**Minimum optical phonon frequency and Young's modulus for a set of crystals of three elements**

The table below lists the minimum optical phonon frequency and Young's modulus of 19 crystals of three elements, calculated with PET-MAD-S 1.6 in UPET 0.3.1. The column for mean atomic mass needs no calculation, since it follows from the chemical formula.

```
crystal	mean atomic mass (u)	min. optical phonon at Γ (cm⁻¹)	Young's modulus (GPa)
In5TlBi6 (P-4m2)	169.36	22.49	22
AgAsF4 (Cmmm)	43.13	-317.51	25
InAu3Ge4 (P-3m1)	124.53	13.62	34
In2BiAs (P-4m2)	128.39	25.86	48
Al2SeS (Pmn2_1)	41.25	67.08	48
ZnCd4S5 (Imm2)	67.53	40.18	50
Pb5Se4S (Immm)	138.39	-45.81	59
GaAs2N3 (Pm)	43.60	75.74	72
Zr2RuSi (P6_3/mmc)	77.90	70.70	83
BaNaF3 (cubic perovskite)	43.46	32.80	98
Ti2AlCu (P2_1/m)	46.57	120.15	133
Si10Ge5C (P1)	41.00	88.15	143
Ti3PtSi4 (P2_1/m)	56.38	45.05	156
TiCu4Ir (F-43m)	82.38	99.31	228
V3Si4As2 (C222)	46.11	150.50	280
B5As2P3 (C2)	29.68	223.27	326
ZrHf4N5 (I4/mmm)	87.52	73.71	331
TaMoN2 (C2/m)	76.23	92.87	422
NbMoN2 (Cm)	54.22	125.48	453
```

At 453 GPa, the Young's modulus of NbMoN2 is the highest listed here. The lowest value, 22 GPa, is that of In5TlBi6. In general, the minimum optical phonon frequency tends to be higher where the Young's modulus is higher, though not in every case. ZrHf4N5 goes against this trend. Its Young's modulus is higher than that of Ti2AlCu, 331 GPa against 133 GPa. Yet its minimum optical phonon frequency is lower, 73.71 cm⁻¹ against 120.15 cm⁻¹.

Following the usual convention, an imaginary phonon frequency is reported here with a negative sign. A structure with such a frequency is not stable in the form used for the calculation.